Computed Debye temperature, maximum zone-centre phonon frequency without LO shift and elastic constant C13 for crystals that contain tungsten

Calculations with PET-OMat-S in UPET 0.3.1 have now been completed for 8 crystals that contain tungsten, and the table presents the resulting Debye temperature, maximum zone-centre phonon frequency without LO shift and elastic constant C13.

```
crystal,elastic Debye temperature (K),"max. phonon at Γ, no LO shift (cm⁻¹)",C13 (GPa)
Nb5Cr4W (P4/mmm),288.14,270.5,146.4
MnWSeS (P3m1),293.13,324.7,90.2
Al5RhW2 (P4/mmm),385.24,357.3,98.1
NbAlWC (P-3m1),452.73,637.8,141.3
W3Mo2N5 (P-6m2),483.79,529.6,255.0
Hf2WC3 (I4/mmm),524.87,675.4,103.5
NbCr2WN2 (P4mm),544.68,586.7,146.0
Hf3VWC5 (R3m),564.07,681.2,158.0
```

- The maximum zone-centre phonon frequency without LO shift ranges from 270.5 cm⁻¹ for Nb5Cr4W to 681.2 cm⁻¹ for Hf3VWC5.
- The table shows a tendency for maximum zone-centre phonon frequency without LO shift and Debye temperature to increase together, though not without exceptions.
- This does not hold for NbAlWC and W3Mo2N5. The maximum zone-centre phonon frequency without LO shift is 637.8 cm⁻¹ for NbAlWC and 529.6 cm⁻¹ for W3Mo2N5, while the Debye temperature is 452.73 K and 483.79 K, so the Debye temperature of NbAlWC is lower.
- Taking separately the 3 crystals that contain carbon, one obtains a mean maximum zone-centre phonon frequency without LO shift of 664.8 cm⁻¹. The other crystals give a mean of 413.8 cm⁻¹.